## Table: distance to the site's neighbours and change in volume per atom of bismuth-doped crystals

Here are distance to the site's neighbours and change in volume per atom for 10 bismuth-doped crystals. None of these are measured. They were calculated with PBE+D3(BJ) in VASP 6.6.1.

```
crystal     crystal structure                      defect  mean distance to neighbours (Å)  change in volume (%)
WMoO4                   P-6m2  Bi-doped, cell of 24 atoms                           2.2915                   5.0
GaIn3Se2S2                R3m  Bi-doped, cell of 32 atoms                           2.9194                   1.6
NiPS3                    C2/m  Bi-doped, cell of 30 atoms                           2.6957                   1.5
TiMoSe2S2                P3m1  Bi-doped, cell of 36 atoms                           2.8823                   1.3
Sn4Se5S3                   Pm  Bi-doped, cell of 24 atoms                           2.9410                   1.1
SnPbI4                   R-3m  Bi-doped, cell of 24 atoms                           3.1860                   1.1
Zr2HfSe6                 C2/m  Bi-doped, cell of 36 atoms                           2.8827                   0.9
PdPtTe2                   R3m  Bi-doped, cell of 28 atoms                           2.6990                   0.4
ZnPbSeS                  P3m1  Bi-doped, cell of 32 atoms                           2.7899                   0.2
WMoTe2S2                 P3m1  Bi-doped, cell of 36 atoms                           2.8784                  -0.1
```

Bi-doped SnPbI4 has the largest distance to the site's neighbours, at 3.1860 Å. Bi-doped WMoO4 has the smallest, at 2.2915 Å. Sorting by change in volume per atom gives no clear order in distance to the site's neighbours. The two look unrelated in this set.